**Calculated band gaps for crystals that contain selenium**

This table contains 15 crystals that contain selenium with their band gaps, calculated with PBE0@PBE in GPAW. Input structures: relaxed with PBE. Unlike the other columns, mean atomic mass does not come from the calculations but from the formula.

<table>
<tr><th>crystal</th><th>band gap (eV)</th><th>mean atomic mass (u)</th></tr>
<tr><td>YHSe (P-6m2)</td><td>3.0</td><td>56.3</td></tr>
<tr><td>MgZnCd2Se2S2 (Fmm2)</td><td>2.8</td><td>67.1</td></tr>
<tr><td>Cd2HgSeS2 (P3m1)</td><td>1.6</td><td>94.8</td></tr>
<tr><td>Zn3HgSeS3 (P3m1)</td><td>1.7</td><td>71.5</td></tr>
<tr><td>NaYSe2 (R-3m)</td><td>3.6</td><td>67.5</td></tr>
<tr><td>In2TeSe (Pmn2_1)</td><td>1.8</td><td>109.1</td></tr>
<tr><td>SeO2 (P4_12_12)</td><td>4.1</td><td>37.0</td></tr>
<tr><td>Zn4Te2SeS (Pm)</td><td>1.9</td><td>78.5</td></tr>
<tr><td>Na4SeSO8 (F222)</td><td>6.3</td><td>23.6</td></tr>
<tr><td>ZnSe (zinc blende)</td><td>2.9</td><td>72.2</td></tr>
<tr><td>Cd3Te2Se (P3m1)</td><td>1.6</td><td>111.9</td></tr>
<tr><td>Cs2Se3 (Cmc2_1)</td><td>2.3</td><td>100.5</td></tr>
<tr><td>Tl3AsSe2S (Cm)</td><td>2.1</td><td>125.4</td></tr>
<tr><td>LiInSe2 (R-3m)</td><td>2.2</td><td>69.9</td></tr>
<tr><td>GeSe2 (I-42d)</td><td>3.2</td><td>76.9</td></tr>
</table>

A higher mean atomic mass mostly goes with a smaller band gap. Cs2Se3 and Zn3HgSeS3 do not follow this tendency. The mean atomic mass of Cs2Se3 is higher (100.5 u vs. 71.5 u), yet its band gap is larger than that of Zn3HgSeS3 (2.3 eV vs. 1.7 eV).